We used VASP with r2SCAN+D3(BJ) to calculate the band gap and effective electron mass of 12 crystals that contain fluorine, and the table summarizes what came out. The mean atomic mass needs no calculation, as it follows from the formula alone.

```
crystal            structure  band gap (eV)  mean atomic mass (u)  electron mass (mₑ)
AlAuF4                  Cmmm            0.9                  50.0               0.796
PH2SeC8F3                P-1            1.5                  17.7               3.632
PH2C8OF3                 P-1            1.5                  13.5               3.290
SnBr2F2                 Cmmm            1.9                  63.3               0.424
CsPbF3      cubic perovskite            3.1                  79.4               0.429
Na2CdCl2F2            P4/mmm            3.8                  38.2               0.496
CsCdF3      cubic perovskite            4.1                  60.5               0.420
NbInF8                  Amm2            4.7                  36.0               0.884
ScH4NF4               I4/mcm            6.8                  13.9               0.593
SF6                    Im-3m            7.0                  20.9               0.956
CsCaF3      cubic perovskite            8.1                  46.0               0.451
CF4                     C2/c           10.5                  17.6               0.664
```

The band gap is largest for CF4 (10.5 eV) and smallest for AlAuF4 (0.9 eV). Within this table, the mean atomic mass and the band gap show no clear relation to each other. PH2SeC8F3 and CF4 differ little in mean atomic mass, at 17.7 u and 17.6 u, but clearly in band gap, at 1.5 eV and 10.5 eV.